Calculated transverse speed of sound, elastic constant C33, shear modulus and Poisson's ratio of crystals of two elements

The table below gathers 11 crystals of two elements and gives their transverse speed of sound, elastic constant C33, shear modulus and Poisson's ratio, all calculated with r2SCAN in the unnamed plane-wave code.

```
crystal  structure  transverse speed of sound (km/s)  C33 (GPa)  shear modulus (GPa)  Poisson's ratio
WSn2        P6_422                             2.541      271.2                 77.5             0.27
In2S3         R-3c                             2.384      121.2                 27.6             0.35
TaN         I4_1md                             4.243      708.7                270.5             0.20
LuB2        P6/mmm                             4.325      364.5                183.1             0.12
AgMo3       P4/mmm                             2.587      248.4                 68.2             0.33
Al3Ag       P4/mmm                             3.137      174.3                 47.5             0.29
SiSn         P-6m2                             3.037      148.2                 41.4             0.23
AuSi     NiAs type                             1.393      231.7                 20.2             0.42
Cr2Ga       I4/mmm                             3.770      295.0                111.5             0.27
SiC4          R-3m                             9.222      853.8                283.6             0.14
NbN        WC type                             5.266      808.6                225.7             0.22
```

The shear modulus spans a range from 20.2 GPa for AuSi up to 283.6 GPa for SiC4. There is a general trend linking the two properties. Crystals whose elastic constant C33 is higher mostly have a shear modulus that is higher too. The comparison between AuSi and SiSn breaks the pattern. The elastic constant C33 is 231.7 GPa for AuSi and 148.2 GPa for SiSn, but the shear modulus of AuSi, 20.2 GPa, is lower than the 41.4 GPa found for SiSn.